The following table gives calculated values of effective hole mass, effective electron mass and band gap for 15 crystals of four elements. All values were obtained with PBE in VASP.

| crystal | hole mass (mₑ) | electron mass (mₑ) | band gap (eV) |
|---|---|---|---|
| Y2Sc3AlN6 (Cm) | 0.5 | 0.243 | 0.30 |
| Mg2ZnCdO4 (P4mm) | 0.7 | 0.236 | 0.44 |
| CaZn3Cd2O6 (P3m1) | 0.5 | 0.156 | 0.47 |
| Al6As3P2N (P31m) | 0.3 | 0.175 | 0.70 |
| ScGaInN3 (P-3m1) | 0.7 | 0.299 | 0.93 |
| LaLu2SbO6 (R32) | 2.2 | 0.586 | 1.07 |
| Mg4Zn4Te7Se (Pm) | 0.3 | 0.145 | 1.10 |
| Al12Sb2As9P (Pm) | 0.2 | 0.200 | 1.20 |
| Al3Ga3As4P2 (Pmn2_1) | 0.2 | 0.091 | 1.31 |
| MoGeH2O6 (R-3) | 1.0 | 1.380 | 1.52 |
| ScZnInO4 (R3m) | 2.0 | 0.255 | 1.73 |
| Sr3ZrSn2O9 (P-3m1) | 1.2 | 0.327 | 2.83 |
| ZnTl2I3Cl (P2_1) | 1.0 | 0.627 | 3.12 |
| CsRb3ICl3 (Pm-3m) | 1.5 | 0.413 | 4.38 |
| SrCaBr2Cl2 (R3m) | 1.0 | 0.344 | 4.56 |

In general, the effective electron mass increases with the effective hole mass, although the correspondence is not strict. ScZnInO4 departs from this trend. Its effective hole mass is larger than that of MoGeH2O6 (2.0 mₑ against 1.0 mₑ), yet its effective electron mass is smaller (0.255 mₑ against 1.380 mₑ). A similar exception is presented by CaZn3Cd2O6 and Al12Sb2As9P. Of the two, CaZn3Cd2O6 has the larger effective hole mass (0.5 mₑ and 0.2 mₑ, respectively), while its effective electron mass of 0.156 mₑ is nonetheless smaller than the value of 0.200 mₑ obtained for Al12Sb2As9P. The mean effective hole mass is 0.2 mₑ among the 3 crystals that contain phosphorus and 1.1 mₑ among those that do not.